# Computed ionisation energy and band gap for sheets that contain sulfur

We computed the ionisation energy and band gap of 9 sheets that contain sulfur at the LDA level in VASP 6.6.1, and the table gathers the values. We used structures that had previously been relaxed with PBEsol.

```
crystal      ionisation energy (eV)  band gap (eV)
In2S3                           6.1            1.6
BiSbS3                          6.1            0.6
Hf2PtSnS8                       6.4            0.9
HfSn3Se6S2                      6.2            0.2
TaNbSe2S2I4                     5.3            1.3
TaRhS4                          6.0            0.3
NbRhS4                          6.0            0.2
ZrHf2SnS8                       6.6            0.8
Sn2SeS3                         6.3            0.8
```

The ionisation energy and the band gap vary largely independently of each other across the table.